### Calculated net spin moments per atom of crystals that contain manganese

Calculations with RPBE in VASP provided the net spin moments per atom of 10 crystals that contain manganese, which are listed in the table below. The crystal structures used in these calculations had previously been relaxed with PBE. The mean atomic mass follows from the chemical formula, so it does not depend on the calculations.

```
crystal               structure  mean atomic mass (u)  net moment per atom (μB)
MnPt3                Cu3Au type                160.04                     1.085
Mn2Rh2Bi3Sb                  Pm                133.05                     0.000
MnPt                     P4/mmm                125.01                     0.000
Mn2Fe2CoNiPt2              C2/m                 91.17                     1.954
Mn4PdPt                    R-3m                 86.88                     2.855
Mn2Rh2SbAs3                  Pm                 82.78                     0.001
MnGaGe                   P4/nmm                 65.76                     0.710
MnNi                  CsCl type                 56.82                     2.193
LaMnO3         cubic perovskite                 48.37                     0.730
MnGeO3                      R3c                 35.11                     0.000
```

The mean atomic mass and the net spin moment per atom show no clear relation in this table.